## Calculated values of band gaps for crystals that contain carbon

For 6 crystals that contain carbon, the following table gives the band gaps. These values come from calculations with B1WC, carried out in VASP. Before these calculations, the crystal structures had been relaxed with a different method, namely HSE06. While the other values are calculated, the mean atomic mass simply follows from the chemical formula of each crystal.

```
crystal    structure  mean atomic mass (u)  band gap (eV)
CdCN2           R-3m                  38.1            3.6
SiC             P3m1                  20.0            2.7
Cd2HgC3N6       C2/m                  45.5            2.5
Si6GeC5         P31m                  25.1            2.4
CdHg2C3N6       C2/m                  52.8            2.1
HgCN2           R-3m                  60.2            1.7
```

CdCN2 stands out with a band gap of 3.6 eV, the largest in the table, while the band gap of HgCN2, at 1.7 eV, is the smallest. As a tendency, the crystals whose mean atomic mass is higher show a smaller band gap, even if a few do not fit. A counterexample is provided by CdCN2, whose mean atomic mass of 38.1 u is higher than the 20.0 u of SiC, while its band gap (3.6 eV) is nevertheless larger than the 2.7 eV of SiC.